The formation energy and band gap of crystals that contain thallium

Calculations with PBE in VASP provide the formation energy and band gap of 10 crystals that contain thallium, which are set out in the table below.

```
crystal             formation energy (eV/atom)  band gap (eV)
KTlI2 (P4/mmm)                         -1.1223           2.60
TlSbO3 (R-3)                           -1.3003           2.48
Cs2TlBiI6 (Fm-3m)                      -1.0726           1.40
KTl2MoF6 (Fm-3m)                       -2.2031           0.50
TlBiTe2 (R-3m)                         -0.3120           0.41
La3Mg3Ga2Tl (P-6)                      -0.4456           0.00
TlBiSeS (P4/mmm)                       -0.2337           0.00
Ti3V3Tl2C2 (P-4m2)                     -0.2488           0.00
TlNi2Se2 (I4/mmm)                      -0.2688           0.00
Mg10AlTl (C2)                           0.0002           0.00
```

Looking across the table, the formation energy is mostly lower where the band gap is larger, even if this does not hold for every pair of crystals. KTlI2 runs against this tendency: its band gap of 2.60 eV is larger than that of KTl2MoF6 (0.50 eV), yet its formation energy, -1.1223 eV/atom, is higher than the -2.2031 eV/atom found for KTl2MoF6.